Below are the volume per atom, band gap and density of 8 crystals that contain oxygen. All values were calculated with PBEsol in GPAW 26.7.0.

| crystal | volume per atom (Å³) | band gap (eV) | density (g/cm³) |
|---|---|---|---|
| Ti3SiO8 (Cmmm) | 9.76 | 1.564 | 4.25 |
| ZrMoO5 (I4mm) | 19.14 | 0.809 | 3.31 |
| Nb2SnPbO6 (P4/mmm) | 13.03 | 0.000 | 7.75 |
| Sb2O3 (P-3m1) | 13.86 | 0.321 | 6.99 |
| CeRuPO (P4/nmm) | 15.56 | 0.000 | 7.69 |
| ZnIn2SnO4 (P-3m1) | 15.87 | 0.000 | 6.25 |
| Co3O4 (Fd-3m) | 9.18 | 0.185 | 6.23 |
| VInSi2O8 (I-4m2) | 10.22 | 1.116 | 4.74 |

The band gap and the density tend to move in opposite directions: a larger band gap usually goes with a lower density. Ti3SiO8 goes against this tendency: its band gap is larger than that of ZrMoO5 (1.564 eV against 0.809 eV), yet its density is higher (4.25 g/cm³ against 3.31 g/cm³).